The table below lists the density of states near the Fermi level and volume per atom of 7 crystals of space group Cmmm that contain carbon, all of which were calculated with PBE in VASP.

```
crystal  DOS within 0.2 eV of the Fermi level (states/eV per atom)  volume per atom (Å³)
TaMo3C4                                                       0.55                  10.6
NbAl3C4                                                       0.52                  10.2
NbV3C4                                                        0.51                   9.6
Nb4CN3                                                        0.41                  11.0
TaNb3C4                                                       0.35                  11.3
Ta4CN3                                                        0.35                  11.0
Hf3TiC4                                                       0.14                  12.0
```

Crystals with a larger volume per atom tend to have a lower density of states near the Fermi level, although the trend is not strict. An exception to the trend appears when TaMo3C4 is compared with NbV3C4. The volume per atom of TaMo3C4, 10.6 Å³, is larger than that of NbV3C4, 9.6 Å³, and still its density of states near the Fermi level is higher, 0.55 states/eV per atom against 0.51 states/eV per atom. The volume per atom spans a range from 9.6 Å³ for NbV3C4 up to 12.0 Å³ for Hf3TiC4.